SIESTA 5.4.2 calculations at the PBE level gave the band gap, formation energy and mean nearest-neighbour distance of the 8 crystals of space group C2 listed here.

```
crystal      band gap (eV)  formation energy (eV/atom)  mean nearest-neighbour distance (Å)
GaIn10Sn              0.00                       0.020                                3.300
AlGa2InP4             1.57                      -0.415                                2.426
SiGe3S8               1.32                      -0.350                                2.222
In4N3F3               0.00                      -0.920                                2.204
Si2SnS6               1.21                      -0.538                                2.197
YSc2Al2InN6           1.47                      -1.353                                2.147
AlBN2                 2.59                      -1.235                                1.568
SiCO4                 4.53                      -1.918                                1.421
```

Crystals with a larger band gap mostly have a smaller mean nearest-neighbour distance. AlGa2InP4 runs against this: its band gap is larger than that of Si2SnS6 (1.57 eV against 1.21 eV), but its mean nearest-neighbour distance is larger (2.426 Å against 2.197 Å). Averaged over the 4 crystals that contain indium, the band gap is 0.76 eV. The remaining crystals average 2.41 eV.

Band gaps calculated with PBE are usually smaller than measured ones.